Calculated density and band gap for crystals of space group R3m that contain oxygen

Below are density and band gap for 7 crystals of space group R3m that contain oxygen. They come from calculations with PBEsol, carried out in VASP. The mean atomic masses were worked out from the formulas alone.

| crystal | mean atomic mass (u) | density (g/cm³) | band gap (eV) |
|---|---|---|---|
| GaInCuO4 | 44.6 | 6.4 | 0.00 |
| SrCaTi2O6 | 31.9 | 4.5 | 2.14 |
| ScInO3 | 41.6 | 5.4 | 2.22 |
| HfZnO2F2 | 52.3 | 7.9 | 3.62 |
| BaScNbSnO6 | 49.0 | 5.9 | 2.11 |
| BaHfO2 | 87.0 | 7.3 | 0.00 |
| Zr2SnPbO6 | 60.4 | 6.9 | 2.56 |

SrCaTi2O6 and BaScNbSnO6 are almost equal in band gap, at 2.14 eV and 2.11 eV, but clearly apart in density, at 4.5 g/cm³ and 5.9 g/cm³. There is no clear link between band gap and density in this set.